Table of point defects in crystals that contain carbon with outward shift of the neighbours and defect formation energy

The following table holds outward shift of the neighbours and defect formation energy of 13 point defects in crystals that contain carbon, as computed with MACE-MPA-0 in MACE 0.3.16.

| crystal | crystal structure | defect | mean outward shift of neighbours (Å) | defect formation energy (eV) |
|---|---|---|---|---|
| Nb3CN2 | P-6m2 | N-on-C antisite, cell of 24 atoms | 0.00 | −2.074 |
| ZnGeSeC | I2_12_12_1 | Se-on-C antisite, cell of 32 atoms | 0.40 | −1.472 |
| TiNbCN | R3m | C vacancy, cell of 27 atoms | 0.11 | 0.800 |
| Hf2SnC | P6_3/mmc | Hf-on-Sn antisite, cell of 32 atoms | 0.00 | 1.444 |
| TiTa3C4 | Pm-3m | Ti vacancy, cell of 31 atoms | 0.06 | 5.143 |
| Ti2W3CN4 | P3m1 | Ti vacancy (site 1 of 2), cell of 39 atoms | 0.06 | 2.422 |
| NbVC2 | P-6m2 | V vacancy, cell of 35 atoms | 0.14 | 4.667 |
| Ti6CN5 | P2/m | Ti vacancy (site 3 of 4), cell of 23 atoms | 0.05 | 4.660 |
| GeSiC2 | P3m1 | Ge-on-C antisite (next to 4 Si), cell of 32 atoms | 0.29 | 3.950 |
| VSi3C4 | P3m1 | Si vacancy (site 2 of 3), cell of 31 atoms | 0.24 | 5.712 |
| Ti4AlGeC2 | P-6m2 | Al vacancy, cell of 31 atoms | 0.00 | 2.428 |
| Li2CO3 | C2/c | O vacancy (3-fold site), cell of 35 atoms | −0.22 | 5.120 |
| HfNbCN | R3m | Hf-on-Nb antisite, cell of 28 atoms | 0.00 | −1.276 |

The defect formation energy is highest for the Si vacancy in VSi3C4 (5.712 eV) and lowest for the N-on-C antisite in Nb3CN2 (−2.074 eV). In this table the defect formation energy and the outward shift of the neighbours show no clear relation.

The defect formation energy hardly separates the Ti vacancy in TiTa3C4 (5.143 eV) from the O vacancy in Li2CO3 (5.120 eV). The outward shift of the neighbours does, with 0.06 Å against −0.22 Å. The 4 crystals that contain niobium have a mean defect formation energy of 0.529 eV. The others average 3.267 eV.